The table below lists the surface energy, work function and mean nearest-neighbour distance of 12 films that contain hafnium, all calculated with PBEsol in VASP 6.6.1.

```
crystal          crystal structure    film  surface energy (J/m²)  work function (eV)  mean nearest-neighbour distance (Å)
HfTaN2(11-20)                P-6m2   7.5 Å                   2.76               4.172                                2.108
HfNb2CN2(10-10)              P-3m1   5.5 Å                   2.70               4.221                                2.030
ZrHf(11-20)                WC type   6.3 Å                   1.94               3.196                                2.976
HfPdSi(001)                   Pnma   7.5 Å                   2.61               4.005                                2.543
HfTaB2(110)                 P4/mmm   9.3 Å                   2.45               5.003                                2.289
HfTiN(100)                    Cmmm  10.4 Å                   2.31               3.632                                2.106
Hf3Sb2S3(10-11)              P-62m  10.0 Å                   0.62               5.099                                2.575
Hf2Ge(101)                  I4/mcm   6.1 Å                   2.21               3.516                                2.724
HfCoSi(110)           half-Heusler   4.0 Å                   2.02               3.547                                2.278
HfPtSi(001)                   Pnma  11.3 Å                   2.62               4.210                                2.537
HfTiSi4(110)                  F222   8.5 Å                   2.39               4.163                                2.531
HfN(110)                 rock salt   6.4 Å                   3.08               3.493                                2.162
```

The work function is largest for Hf3Sb2S3(10-11), at 5.099 eV, and smallest for ZrHf(11-20), at 3.196 eV. No consistent pattern links the work function to the mean nearest-neighbour distance among the crystals listed. HfNb2CN2(10-10) and HfTiSi4(110) have nearly the same work function, 4.221 eV and 4.163 eV, but clearly different values of the mean nearest-neighbour distance, 2.030 Å and 2.531 Å.